For this exercise, 14 crystals of space group I4/m were calculated with MACE-MPA-0 in MACE 0.3.16, and the table gives their density and minimum optical phonon frequency. Keep in mind that the mean atomic mass needs no calculation of this kind, since the formula alone fixes it.

<table>
<tr><th>crystal</th><th>density (g/cm³)</th><th>mean atomic mass (u)</th><th>min. optical phonon at Γ (cm⁻¹)</th></tr>
<tr><td>Sr2TiIrS6</td><td>4.79</td><td>61</td><td>-187</td></tr>
<tr><td>AlRuBi2O6</td><td>9.02</td><td>64</td><td>-162</td></tr>
<tr><td>Ca2ZnMoO6</td><td>4.61</td><td>34</td><td>-144</td></tr>
<tr><td>Ca2NbRuO6</td><td>4.99</td><td>37</td><td>-129</td></tr>
<tr><td>La2GaRuO6</td><td>7.29</td><td>54</td><td>-122</td></tr>
<tr><td>TaPb2BiO6</td><td>9.70</td><td>90</td><td>-121</td></tr>
<tr><td>HfRuSn2O6</td><td>7.69</td><td>61</td><td>-79</td></tr>
<tr><td>Sr2ZrNbO6</td><td>5.42</td><td>46</td><td>-73</td></tr>
<tr><td>TaFePb2O6</td><td>9.34</td><td>75</td><td>-58</td></tr>
<tr><td>Sc4GaN5</td><td>4.77</td><td>32</td><td>79</td></tr>
<tr><td>Hf4CrN5</td><td>12.40</td><td>84</td><td>90</td></tr>
<tr><td>Sc4AlN5</td><td>4.22</td><td>28</td><td>102</td></tr>
<tr><td>ScHf4N5</td><td>11.90</td><td>83</td><td>104</td></tr>
<tr><td>Sc4InN5</td><td>5.18</td><td>36</td><td>163</td></tr>
</table>

Looking down the minimum optical phonon frequency column, the largest value belongs to Sc4InN5 (163 cm⁻¹) and the smallest to Sr2TiIrS6 (-187 cm⁻¹). For this set, the minimum optical phonon frequency and the density appear to be unrelated.

In the table of phonon frequencies, a negative entry stands for an imaginary frequency. An imaginary frequency tells us that the structure is not stable in this form.